**Computed density of states near the Fermi level, Fermi velocity, mean nearest-neighbour distance and formation energy of crystals that contain silver**

We computed density of states near the Fermi level, Fermi velocity, mean nearest-neighbour distance and formation energy with RPBE in VASP 6.6.1 for 6 crystals that contain silver, and the table gives the results.

\begin{tabular}{lrrrr}
\hline
crystal & DOS within 0.2 eV of the Fermi level (states/eV per atom) & mean Fermi velocity (×10⁵ m/s) & mean nearest-neighbour distance (Å) & formation energy (eV/atom) \\
\hline
TaAgRu2 (Heusler) & 1.38 & 2.78 & 2.7457 & 0.1459 \\
AgMo (Cmmm) & 0.74 & 5.30 & 2.6769 & 0.5252 \\
TaAg (Cmmm) & 0.71 & 5.46 & 2.7816 & 0.3735 \\
AgW (Cmmm) & 0.70 & 5.61 & 2.7216 & 0.6849 \\
AgRe (Cmmm) & 0.79 & 5.66 & 2.7221 & 0.7098 \\
GaAgSi (half-Heusler) & 0.30 & 9.11 & 2.6749 & 0.1723 \\
\hline
\end{tabular}

If you compare crystals two at a time, the one with the higher Fermi velocity mostly has the lower density of states near the Fermi level. Look at AgRe and TaAg to see that the rule is not strict: AgRe has a higher Fermi velocity (5.66 ×10⁵ m/s against 5.46 ×10⁵ m/s), but a higher density of states near the Fermi level (0.79 states/eV per atom against 0.71 states/eV per atom). Looking at the density of states near the Fermi level, TaAgRu2 sits at the top with 1.38 states/eV per atom, while GaAgSi is at the bottom with 0.30 states/eV per atom.